## Calculated longitudinal speed of sound and elastic constant C11 for crystals that contain thorium

This table reports calculated longitudinal speed of sound and elastic constant C11 for 9 crystals that contain thorium. The calculations used PBEsol in the unnamed plane-wave code.

```
crystal,longitudinal speed of sound (km/s),C11 (GPa)
ThCd3 (P6_3/mmc),3.252,97.57
ThBi2 (P4/nmm),3.099,113.56
ThInTe (P4/nmm),3.643,116.39
ThSb2 (P4/nmm),3.668,127.19
Th2Cu (I4/mcm),3.259,132.15
Th2BiIO2 (P4mm),3.574,146.00
ThNi2 (cubic Laves),4.145,199.41
ThCu2Si2 (P4/nmm),5.238,219.95
ThOs2 (cubic Laves),3.874,270.62
```

- ThOs2 has the highest elastic constant C11 in the table (270.62 GPa), and ThCd3 the lowest elastic constant C11 (97.57 GPa).
- A higher longitudinal speed of sound generally goes with a higher elastic constant C11 in this set.
- ThInTe and Th2Cu run counter to this trend. The longitudinal speed of sound is 3.643 km/s for ThInTe and 3.259 km/s for Th2Cu, whereas the elastic constant C11 is 116.39 GPa and 132.15 GPa, so that the elastic constant C11 of ThInTe is lower despite its higher longitudinal speed of sound.